For 13 point defects in crystals that contain arsenic, the change in volume per atom and distance to the site's neighbours were calculated with PBE using GPAW, and the results are given below.

<table>
<tr><th>crystal</th><th>crystal structure</th><th>defect</th><th>change in volume (%)</th><th>mean distance to neighbours (Å)</th></tr>
<tr><td>GaBAs2</td><td>P-4m2</td><td>Te-doped, cell of 32 atoms</td><td>5.80</td><td>2.78</td></tr>
<tr><td>GaIn3As4</td><td>P-43m</td><td>Pb-doped, cell of 32 atoms</td><td>2.63</td><td>2.81</td></tr>
<tr><td>Al2Ga3InAs6</td><td>P3m1</td><td>Pb-doped, cell of 48 atoms</td><td>2.00</td><td>2.75</td></tr>
<tr><td>Al2Ga2BiAs3</td><td>Pm</td><td>25% Cd</td><td>1.88</td><td>2.66</td></tr>
<tr><td>GaInSbAs</td><td>R3m</td><td>14.3% Se</td><td>1.38</td><td>2.77</td></tr>
<tr><td>Al5GaAs6</td><td>P3m1</td><td>In-doped, cell of 36 atoms</td><td>1.18</td><td>2.63</td></tr>
<tr><td>ZnGeAs2</td><td>I-42d</td><td>Se-doped, cell of 32 atoms</td><td>1.12</td><td>2.58</td></tr>
<tr><td>AlAs</td><td>wurtzite</td><td>Se-doped, cell of 36 atoms</td><td>0.73</td><td>2.58</td></tr>
<tr><td>Ta2AsP</td><td>Imm2</td><td>20% Si, −1% biaxial strain in the (001) plane</td><td>0.23</td><td>2.57</td></tr>
<tr><td>Al3In3As5P</td><td>P3m1</td><td>Fe-doped, cell of 36 atoms</td><td>−0.35</td><td>2.46</td></tr>
<tr><td>Ga4InAs5</td><td>R3m</td><td>Zn-doped, cell of 30 atoms</td><td>−0.97</td><td>2.48</td></tr>
<tr><td>CoAgAs4</td><td>R-3m</td><td>25% Ge</td><td>−0.99</td><td>2.78</td></tr>
<tr><td>AlInAsP</td><td>P3m1</td><td>C-doped, cell of 36 atoms</td><td>−3.32</td><td>2.16</td></tr>
</table>

Of all entries, the distance to the site's neighbours of Pb-doped GaIn3As4 was largest (2.81 Å), and that of C-doped AlInAsP was smallest (2.16 Å). Crystals with a larger change in volume per atom mostly had a larger distance to the site's neighbours as well.

Against this tendency, the distance to the site's neighbours of Se-doped ZnGeAs2 (2.58 Å) was smaller than that of CoAgAs4 with 25% Ge (2.78 Å), even though its change in volume per atom was larger (1.12 % against −0.99 %). The 3 crystals that contain phosphorus had a mean distance to the site's neighbours of 2.40 Å, the others one of 2.68 Å.